### Crystals of two elements: volume per atom, density and density of states near the Fermi level

For 9 crystals of two elements, volume per atom, density and density of states near the Fermi level were calculated with RPBE, using Quantum ESPRESSO. The results are tabulated below. Mean atomic mass is not a calculated result. It follows from the formula.

| crystal | volume per atom (Å³) | mean atomic mass (u) | density (g/cm³) | DOS within 0.2 eV of the Fermi level (states/eV per atom) |
|---|---|---|---|---|
| BaAl4 (I4/mmm) | 24.00 | 49 | 3.39 | 0.27 |
| ZrBe5 (P6/mmm) | 10.63 | 23 | 3.55 | 0.26 |
| MoSi2 (I4/mmm) | 13.66 | 51 | 6.16 | 0.09 |
| AlRh (CsCl type) | 13.68 | 65 | 7.88 | 0.29 |
| WSi2 (I4/mmm) | 13.76 | 80 | 9.66 | 0.09 |
| WP (wurtzite) | 16.65 | 107 | 10.71 | 0.68 |
| CaPt2 (cubic Laves) | 19.53 | 143 | 12.19 | 0.70 |
| YPt2 (cubic Laves) | 19.31 | 160 | 13.73 | 0.59 |
| Pt3Ir (P-6m2) | 15.69 | 194 | 20.57 | 1.89 |

A higher density of states near the Fermi level generally goes with a higher mean atomic mass, though not in every case. The tendency does not hold for BaAl4 and WSi2. Despite a higher density of states near the Fermi level (0.27 states/eV per atom against 0.09 states/eV per atom), BaAl4 has a lower mean atomic mass, 49 u against 80 u. Averaged over the 3 crystals that contain platinum, density of states near the Fermi level is 1.06 states/eV per atom. Over the remaining crystals it is 0.28 states/eV per atom.